The table lists 12 crystals that contain phosphorus. For each crystal it gives the c-axis Drude plasma energy and transverse speed of sound. All values were calculated with PBEsol in the unnamed code.

| crystal | c-axis Drude plasma energy (eV) | transverse speed of sound (km/s) |
|---|---|---|
| TiTaMoP3 (P3m1) | 2.367 | 3.8 |
| Sc2PSe (R-3m) | 3.673 | 3.8 |
| In2AsP (R-3m) | 6.805 | 2.2 |
| TaSiP (P4/nmm) | 2.857 | 3.5 |
| NbVPC (R3m) | 3.351 | 4.2 |
| Nb2P3 (P-6m2) | 3.160 | 3.8 |
| TaVMoP3 (P-6) | 3.761 | 4.1 |
| TaNbP2 (P4/mmm) | 7.676 | 3.1 |
| TaReMoP3 (P-6) | 3.677 | 3.6 |
| W2P3 (P-6m2) | 2.324 | 3.1 |
| Ta2P3 (P-6m2) | 2.944 | 3.1 |
| TaNbMoP3 (P-6) | 4.136 | 4.0 |

The highest c-axis Drude plasma energy belongs to TaNbP2, with 7.676 eV. The lowest belongs to W2P3, with 2.324 eV. No clear link between the c-axis Drude plasma energy and the transverse speed of sound appears in this table.